Computed band gaps for a set of crystals that contain aluminium

Here we look at 6 crystals that contain aluminium. Their band gaps, as listed below, are results of calculations with LDA, performed in CP2K 2026.2. It should be mentioned that the crystal structures were taken from an earlier relaxation with rVV10. The mean atomic mass given in the table is not a result of the calculations. It follows directly from the chemical formula.

```
crystal      structure  mean atomic mass (u)  band gap (eV)
AlB3P4            Amm2                 22.91           0.42
Al2Ga4As3I3         Cm                 78.19           0.00
AlB2N3            Amm2                 15.10           2.58
AlB3As2N2         Pmm2                 29.66           0.00
Al2Ge2Se5        P-3m1                 66.01           0.00
AlB3N4            C2/m                 14.43           2.62
```

Of the crystals in the table, 3 contain nitrogen. Their mean band gap is 1.73 eV, whereas the remaining crystals have a mean of 0.14 eV. Broadly speaking, the band gap decreases as the mean atomic mass increases in this set, so that a higher mean atomic mass generally means a smaller band gap.